The following table covers 11 crystals that contain tellurium. Their elastic constant C44, Young's modulus and elastic constant C33 are not measured values but results of PET-OMat-S calculations that I carried out with UPET.

| crystal | structure | C44 (GPa) | Young's modulus (GPa) | C33 (GPa) |
|---|---|---|---|---|
| Cr2TeSe | P-3m1 | 19.6 | 54.1 | 85 |
| Zn2TeS | R3m | 18.7 | 59.7 | 99 |
| MnPtTe2 | P-3m1 | 13.9 | 40.3 | 102 |
| Mn3CoTe4 | P-3m1 | 29.9 | 65.2 | 77 |
| Ge5TeSe2S2 | R-3m | 39.9 | 70.2 | 82 |
| ZnHgTeSe | P3m1 | 14.4 | 41.6 | 79 |
| VCr3Te6 | R-3 | 40.9 | 78.1 | 72 |
| ZnCuTeS | R3m | 16.7 | 33.5 | 94 |
| Hg5Te4S | I4/mmm | 12.2 | 41.0 | 62 |
| MnHgTe2 | P-4m2 | 16.8 | 32.0 | 42 |
| PdTe2 | CdI2 type | 27.2 | 70.2 | 67 |

The Young's modulus ranges from 32.0 GPa for MnHgTe2 to 78.1 GPa for VCr3Te6. Crystals with a higher Young's modulus mostly have a higher elastic constant C44 as well.

Hg5Te4S does not fit this tendency: its Young's modulus is higher than that of MnHgTe2 (41.0 GPa against 32.0 GPa), yet its elastic constant C44 is lower (12.2 GPa against 16.8 GPa). Averaged over the 3 crystals that contain mercury, the Young's modulus is 38.2 GPa. For the rest of the table, the mean is 58.9 GPa.